### Elemental crystals compared by volume per atom and density

The table lists 7 elemental crystals with their volume per atom and density. We calculate all values with PBE in the unnamed code.

```
crystal      volume per atom (Å³)  density (g/cm³)
I (I4/mmm)                  43.41              4.9
Se (P4/nmm)                 30.95              4.2
Li (P4_132)                 22.10              0.5
Ni (Pm-3n)                  11.14              8.7
Co (R-3m)                   10.73              9.1
Be (Pm-3n)                   8.04              1.9
C (I4/mcm)                   6.40              3.1
```

The volume per atom ranges from 6.40 Å³ for C to 43.41 Å³ for I. In this table the volume per atom and the density show no clear relation. To find the density, divide the mean atomic mass by the volume per atom. If the mass is in u and the volume in Å³, a factor of 1.6605 converts the result to g/cm³.